Volume per atom and density of crystals that contain zinc

For 14 crystals that contain zinc, volume per atom and density were calculated with PBEsol in VASP 6.6.1 and are tabulated below.

| crystal | structure | volume per atom (Å³) | density (g/cm³) |
|---|---|---|---|
| ZnCu3 | Cu3Au type | 11.836 | 8.980 |
| MgZnO2 | P-4m2 | 11.848 | 4.264 |
| Zn3WN4 | Pm | 12.406 | 7.295 |
| Zn2GeO3 | Cm | 12.465 | 5.582 |
| Th2ZnN3 | Immm | 14.573 | 10.853 |
| CaZnCu4 | P-6m2 | 14.974 | 6.647 |
| ZnCdSnO3 | P3m1 | 15.149 | 6.294 |
| ZnFeTe2 | P-3m1 | 19.323 | 8.087 |
| CaMgZn4As4 | P2/m | 19.605 | 5.299 |
| ZnHg3 | I4/mmm | 20.956 | 13.216 |
| ZnCd2S3 | Cmc2_1 | 22.776 | 4.695 |
| ZnCdSe2 | Pmc2_1 | 25.180 | 5.535 |
| MgZn2Te2Se | Imm2 | 27.527 | 4.919 |
| ZnSiBi2 | I-42d | 30.162 | 7.039 |

No clear trend links the density to the volume per atom for these crystals. Mean atomic mass over volume per atom gives the density. In u and Å³, a factor of 1.6605 converts it to g/cm³.